Each of the 11 films with (11-20) faces in the table has been treated with PET-OMAD-S+D3(BJ) in UPET 0.3.1, and the mean nearest-neighbour distance and surface energy given there are the results of these calculations.

<table>
<tr><th>crystal</th><th>crystal structure</th><th>film</th><th>mean nearest-neighbour distance (Å)</th><th>surface energy (J/m²)</th></tr>
<tr><td>NaNbSe2(11-20)</td><td>P6_3/mmc</td><td>8.8 Å</td><td>2.5931</td><td>1.520</td></tr>
<tr><td>Al2CS(11-20)</td><td>R3m</td><td>8.7 Å</td><td>1.9960</td><td>1.585</td></tr>
<tr><td>GaAlN2(11-20)</td><td>P3m1</td><td>9.5 Å</td><td>1.8601</td><td>2.534</td></tr>
<tr><td>ZnSiN2(11-20)</td><td>R3m</td><td>9.2 Å</td><td>1.7553</td><td>1.590</td></tr>
<tr><td>Al2GaIn2As5(11-20)</td><td>R3m</td><td>8.3 Å</td><td>2.4827</td><td>0.855</td></tr>
<tr><td>Al5AsP4(11-20)</td><td>R3m</td><td>3.9 Å</td><td>2.3077</td><td>1.053</td></tr>
<tr><td>MgTe(11-20)</td><td>wurtzite</td><td>13.8 Å</td><td>2.7296</td><td>0.512</td></tr>
<tr><td>Zn4CdTe2Se3(11-20)</td><td>R3m</td><td>8.3 Å</td><td>2.4651</td><td>0.492</td></tr>
<tr><td>Bi4Te3(11-20)</td><td>R-3m</td><td>9.0 Å</td><td>2.9626</td><td>0.780</td></tr>
<tr><td>Al3Ga2As3P2(11-20)</td><td>R3m</td><td>4.0 Å</td><td>2.3513</td><td>0.932</td></tr>
<tr><td>Cd5SeS4(11-20)</td><td>R3m</td><td>4.2 Å</td><td>2.4548</td><td>0.550</td></tr>
</table>

Crystals with a larger mean nearest-neighbour distance tend to have a lower surface energy. Counter to this trend, the mean nearest-neighbour distance of NaNbSe2(11-20) (2.5931 Å) is larger than that of Cd5SeS4(11-20) (2.4548 Å), and yet the surface energy of NaNbSe2(11-20) (1.520 J/m²) is higher than that of Cd5SeS4(11-20) (0.550 J/m²). The mean nearest-neighbour distance ranges from 1.7553 Å for ZnSiN2(11-20) to 2.9626 Å for Bi4Te3(11-20).